Band gaps of crystals with the wurtzite structure: calculated values

The table lists the calculated band gaps of 9 crystals with the wurtzite structure, obtained at the LDA level with CP2K. All crystal structures had been relaxed beforehand using PBE. No calculation was needed for the mean atomic mass, which followed from each formula.

| crystal | mean atomic mass (u) | band gap (eV) |
|---|---|---|
| AlN | 20.49 | 4.152 |
| SiC | 20.05 | 2.274 |
| AlP | 28.98 | 1.882 |
| GaN | 41.87 | 1.659 |
| BP | 20.89 | 1.041 |
| ZnO | 40.69 | 0.619 |
| InN | 64.41 | 0.000 |
| VN | 32.47 | 0.000 |
| CrSe | 65.48 | 0.000 |

Where the band gap was larger, the mean atomic mass was usually lower. Not every pair followed this tendency. GaN had the larger band gap (1.659 eV against 0.000 eV for VN), yet its mean atomic mass was higher: 41.87 u against 32.47 u. The series AlN 4.152 eV, GaN 1.659 eV, InN 0.000 eV replaced one element by the next one down its group, and the band gap dropped with each step.